Maximum atomic spin moment and gap between filled and empty levels for a set of point defects in crystals that contain chlorine

For 8 point defects in crystals that contain chlorine, the maximum atomic spin moment and gap between filled and empty levels were calculated with LDA, using GPAW 26.7.0. The values are collected below. Before these calculations, the structures had been relaxed with r2SCAN.

| crystal | crystal structure | defect | max. spin moment of an atom (μB) | gap between filled and empty levels (eV) |
|---|---|---|---|---|
| K2PtCl4 | P4/mmm | Pt vacancy, cell of 27 atoms | 0.35 | 0.00 |
| Cs3P2Cl9 | P-3m1 | P vacancy, cell of 27 atoms | 0.14 | 0.00 |
| Ba2TlPCl2 | P-6m2 | Tl-on-Ba antisite, cell of 24 atoms | 0.06 | 0.03 |
| Hg3S2Cl2 | I2_13 | 12.5% Se | 0.30 | 0.30 |
| CaCl2 | Pnnm | Cl interstitial, cell of 25 atoms | 0.24 | 0.34 |
| CdHClO | P6_3mc | N-doped, cell of 32 atoms | 0.22 | 0.00 |
| Na4AgCl5 | Immm | Te-doped, cell of 30 atoms | 0.20 | 0.04 |
| CsClO3 | P2_1/m | 25% Se | 0.14 | 0.59 |

The maximum atomic spin moments do not follow the gaps between filled and empty levels in any clear way in these data.